We consider 7 films that contain titanium. For each of them, band gap and electron affinity were calculated with LDA, using CP2K 2026.2. All crystal structures had been optimized with PBE before the calculations.

```
crystal         crystal structure    film  band gap (eV)  electron affinity (eV)
TiSiC2(10-10)              P6_3mc   5.6 Å            1.0                    4.46
TiSnS4(110)                  Imma  10.2 Å            0.7                    5.63
KLaTi2O6(100)               I-42m   5.5 Å            2.9                    2.31
TiSnPb2O6(010)               Amm2  16.0 Å            1.9                    3.74
ZrTiO4(100)                 I-4m2   7.8 Å            2.8                    4.38
TiO2(001)                I4_1/amd  12.1 Å            1.3                    5.21
TiSiO4(010)                  Cmmm  12.7 Å            1.0                    7.16
```

The largest band gap in the table belongs to KLaTi2O6(100), at 2.9 eV. The smallest belongs to TiSnS4(110), at 0.7 eV. A tendency appears when we sort by the band gap. As the band gap becomes larger, the electron affinity mostly becomes smaller. An example against the trend is ZrTiO4(100) compared with TiSnPb2O6(010). With 2.8 eV against 1.9 eV, ZrTiO4(100) has the larger band gap. Its electron affinity, however, is larger: 4.38 eV against 3.74 eV.